MACE was used with MACE-MPA-0 to calculate the bulk moduli of the 18 crystals that contain scandium tabulated below. Mean atomic mass depends only on the formula, so it is listed as given rather than computed.

| crystal | mean atomic mass (u) | bulk modulus (GPa) |
|---|---|---|
| ScAlO3 (P4/mbm) | 23.99 | 204 |
| ScAlO3 (cubic perovskite) | 23.99 | 216 |
| ScAlN2 (P3m1) | 24.99 | 162 |
| YScB4 (Immm) | 29.52 | 183 |
| ScNbB4 (Pmmm) | 30.18 | 244 |
| Sc3Zn2GaO8 (R-3m) | 33.10 | 162 |
| Sc2ZnSnO6 (P-6m2) | 37.00 | 146 |
| LaSc2TiO6 (R3) | 37.27 | 134 |
| Sr2ScMnO5F (Pmmm) | 37.41 | 122 |
| Sc2TaNbO8 (Immm) | 40.98 | 180 |
| Sc2FeBiO6 (R3) | 45.07 | 155 |
| YScIn2O6 (P-3m1) | 45.95 | 151 |
| ScTi6Nb (P-6m2) | 53.13 | 128 |
| ScInS2 (R3m) | 55.97 | 38 |
| ScTaCO (P-6m2) | 63.48 | 258 |
| ScFePd (Imma) | 69.07 | 97 |
| Sc5PtSb3 (P6_3/mcm) | 87.24 | 73 |
| ScZrAg3Hg3 (Pm) | 132.69 | 69 |

The highest bulk modulus in the table belongs to ScTaCO (258 GPa), and the lowest to ScInS2 (38 GPa). In most cases, the entries with a higher bulk modulus are those with a lower mean atomic mass. ScTaCO and Sc2ZnSnO6 go against this tendency. The bulk modulus of ScTaCO is higher (258 GPa compared with 146 GPa), but its mean atomic mass, at 63.48 u, is higher than the 37.00 u of Sc2ZnSnO6.